What follows is a table of work function and density of states near the Fermi level for 7 films with (11-20) faces, computed with vdW-DF-C09 in SIESTA. For the structures themselves, a prior relaxation with PBE was used.

| crystal | crystal structure | film | work function (eV) | DOS within 0.2 eV of the Fermi level (states/eV per atom) |
|---|---|---|---|---|
| PtTe(11-20) | R-3m | 7.9 Å | 4.9 | 0.483 |
| AlWN2(11-20) | P3m1 | 9.0 Å | 3.7 | 0.270 |
| MoSi3C4(11-20) | P3m1 | 7.8 Å | 4.8 | 0.273 |
| CoNiAs2(11-20) | P-3m1 | 3.6 Å | 4.9 | 0.548 |
| FeNi(11-20) | WC type | 6.3 Å | 4.1 | 1.077 |
| Nb2CN(11-20) | P3m1 | 9.9 Å | 3.8 | 0.575 |
| CrN(11-20) | WC type | 9.4 Å | 4.6 | 0.908 |

Splitting the table, the 3 crystals that contain nitrogen average 4.0 eV in work function, and the others 4.7 eV. In this table, work function and density of states near the Fermi level don't appear to be related in any clear way.